**Table of shear modulus, density and minimum direct gap for crystals of two elements**

The table lists the shear modulus, density and minimum direct gap of 16 crystals of two elements, calculated with PBE in the unnamed code. Only the mean atomic mass comes from the formula. It is not an outcome of the calculations.

| crystal | structure | shear modulus (GPa) | density (g/cm³) | minimum direct gap (eV) | mean atomic mass (u) |
|---|---|---|---|---|---|
| Li2S | P6_3/mmc | 16.5 | 1.79 | 3.598 | 15.3 |
| GeO2 | C2/m | 60.5 | 5.12 | 1.581 | 34.9 |
| Ag2S | Cmcm | 8.4 | 6.06 | 0.901 | 82.6 |
| Y2O3 | C2/m | 63.0 | 5.37 | 4.226 | 45.2 |
| Zr3N4 | Fd-3m | 84.9 | 5.70 | 0.786 | 47.1 |
| Al2O3 | R-3 | 124.4 | 3.68 | 5.677 | 20.4 |
| GeSe2 | I-42d | 10.3 | 4.31 | 1.684 | 76.9 |
| Rh2O3 | R-3c | 99.7 | 7.77 | 0.831 | 50.8 |
| MgO | P6_3mc | 48.4 | 2.73 | 3.470 | 20.2 |
| Al2O3 | Fdd2 | 114.8 | 3.93 | 4.333 | 20.4 |
| Si3Sn | P-4m2 | 46.8 | 3.53 | 0.496 | 50.7 |
| MgS2 | R-3m | 19.2 | 2.33 | 1.021 | 29.5 |
| GaP | zinc blende | 51.2 | 4.01 | 1.578 | 50.3 |
| MgO | zinc blende | 47.4 | 2.73 | 3.482 | 20.2 |
| FeS2 | Pa-3 | 136.5 | 5.05 | 0.440 | 40.0 |
| MgO | rock salt | 117.2 | 3.48 | 4.461 | 20.2 |

Knowing the mean atomic mass of a crystal here says little about its shear modulus. A nearly equal mean atomic mass, 20.4 u for Al2O3 (R-3) and 20.2 u for MgO (zinc blende), does not mean a similar shear modulus. The values are 124.4 GPa and 47.4 GPa.

With PBE, calculated volumes are usually slightly too large and calculated densities slightly too small.